Cohesive energies for a set of crystals that contain sulfur

We consider 7 crystals that contain sulfur. Their cohesive energies, given in the table, are results of RPA@HF calculations carried out in VASP 6.6.1. It should be mentioned that the crystal structures had been relaxed with AFQMC before these values were calculated. It should be kept in mind that the mean atomic mass follows from the formula alone and is not a computed result.

| crystal | structure | cohesive energy (eV/atom) | mean atomic mass (u) |
|---|---|---|---|
| BeS | zinc blende | 4.40 | 20.5 |
| MgS | zinc blende | 3.78 | 28.2 |
| MgS | rock salt | 3.79 | 28.2 |
| ZnS | zinc blende | 2.95 | 48.7 |
| CdS | rock salt | 2.46 | 72.2 |
| CdS | zinc blende | 2.59 | 72.2 |
| PbS | rock salt | 3.29 | 119.6 |

Of the crystals in the table, BeS has the highest cohesive energy, at 4.40 eV/atom, and CdS (rock salt) the lowest, at 2.46 eV/atom. In most cases, the crystals whose mean atomic mass is higher are those whose cohesive energy is lower. The tendency does not hold in every case. Compare PbS and CdS (rock salt): the former has the higher mean atomic mass (119.6 u against 72.2 u), but its cohesive energy is higher (3.29 eV/atom against 2.46 eV/atom).